Computed maximum atomic spin moment and Fermi velocity for a set of crystals of two elements

For 16 crystals of two elements, the maximum atomic spin moment and Fermi velocity were calculated with vdW-DF using SIESTA 5.4.2. The results are given in the table below. Structural relaxation had been carried out beforehand with PBEsol, and those structures were used without change.

\begin{tabular}{lrr}
\hline
crystal & max. spin moment of an atom (μB) & mean Fermi velocity (×10⁵ m/s) \\
\hline
CoNi2 (CdI2 type) & 1.654 & 3.1 \\
CoPd (P4/mmm) & 1.847 & 3.3 \\
MnTe (NiAs type) & 4.036 & 2.9 \\
Fe3Pd (Cu3Au type) & 2.694 & 2.9 \\
CoRu (CsCl type) & 1.276 & 3.2 \\
CoPd (Pmma) & 1.858 & 2.7 \\
CoRu (R-3m) & 0.874 & 4.1 \\
CoSi (CsCl type) & 0.490 & 2.5 \\
FeNi (P4/mmm) & 2.544 & 4.7 \\
MnNi3 (Cu3Au type) & 3.154 & 2.4 \\
CrFe2 (P-3m1) & 1.953 & 3.5 \\
FeNi3 (R-3m) & 2.495 & 2.8 \\
Fe3Ni (Cu3Au type) & 2.108 & 2.6 \\
FeCo (Cmmm) & 2.566 & 3.6 \\
Co2Pd (Immm) & 1.727 & 2.8 \\
Ni3Pd (R-3m) & 0.688 & 2.6 \\
\hline
\end{tabular}

No clear relation between the Fermi velocity and the maximum atomic spin moment was found in this table. For the 8 crystals that contain cobalt, the maximum atomic spin moment averaged 1.536 μB. The other crystals averaged 2.459 μB.